Listed here are 11 films that contain oxygen with their work function, surface energy and maximum atomic spin moment, all calculated at the PBE level using VASP 6.6.1.

\begin{tabular}{lrrrrr}
\hline
crystal & crystal structure & film & work function (eV) & surface energy (J/m²) & max. spin moment of an atom (μB) \\
\hline
EuO(001) & rock salt & 5.1 Å & 2.5 & 0.49 & 6.56 \\
FeH4Cl2O2(110) & C2/m & 17.3 Å & 4.2 & 0.09 & 3.57 \\
FeO(101) & P4\_2/mmc & 7.4 Å & 4.6 & 0.51 & 3.27 \\
LiCoO2(110) & P4/mmm & 6.3 Å & 4.7 & 0.29 & 2.25 \\
Sr2CrO4(001) & I4/mmm & 12.7 Å & 2.7 & 0.57 & 1.84 \\
CoSbO4(100) & I-4m2 & 7.8 Å & 5.6 & 0.81 & 1.76 \\
TiV3O8(010) & Immm & 9.7 Å & 5.6 & 0.37 & 1.67 \\
TiVO4(100) & Pmn2\_1 & 5.8 Å & 4.7 & 0.89 & 1.08 \\
VO2(001) & rutile & 4.3 Å & 5.0 & 1.41 & 0.83 \\
LiNiO2(100) & C2/m & 7.2 Å & 6.5 & 0.95 & 0.69 \\
Ce2BiO2(101) & I4/mmm & 3.9 Å & 2.6 & 0.73 & 0.64 \\
\hline
\end{tabular}

- The surface energy generally runs against the maximum atomic spin moment: where one is larger, the other is usually lower.
- Compare EuO(001) and LiCoO2(110): 6.56 μB against 2.25 μB for the maximum atomic spin moment, but 0.49 J/m² against 0.29 J/m² for the surface energy, so the surface energy of EuO(001) is higher despite its larger maximum atomic spin moment.
- EuO(001) has the largest maximum atomic spin moment in the table (6.56 μB), and Ce2BiO2(101) the smallest maximum atomic spin moment (0.64 μB).